# Crystals of space group Amm2: density and mean nearest-neighbour distance

This entry recorded the density and mean nearest-neighbour distance of 14 crystals of space group Amm2. All values were calculated at the r2SCAN level with the unnamed plane-wave code.

| crystal | density (g/cm³) | mean nearest-neighbour distance (Å) |
|---|---|---|
| Zr2HfTiO8 | 6.8 | 1.9998 |
| Ti2Al3Si | 3.7 | 2.6758 |
| AlIn3P4 | 4.2 | 2.4622 |
| HfTa3CN3 | 14.6 | 2.1899 |
| NiPt5SiGe3 | 13.8 | 2.4749 |
| Ta3CN2 | 13.9 | 2.0909 |
| TiCo4Mo5Si6 | 7.5 | 2.3207 |
| Sr2Ni2S5O | 4.2 | 2.2977 |
| BaSrRu2O6 | 6.9 | 2.1138 |
| SrTaNb2O6 | 7.2 | 2.0487 |
| Zr2HfTi2NbN6 | 8.0 | 2.1608 |
| Sc3AlN4 | 3.3 | 1.9962 |
| HfTa2Nb3N6 | 11.6 | 2.1989 |
| Ta2Si3Ge | 9.6 | 2.6933 |

No crystal in the table exceeded Ta2Si3Ge in mean nearest-neighbour distance, which came to 2.6933 Å, and none fell below Sc3AlN4, at 1.9962 Å. Between the density and the mean nearest-neighbour distance, the table revealed no consistent tendency.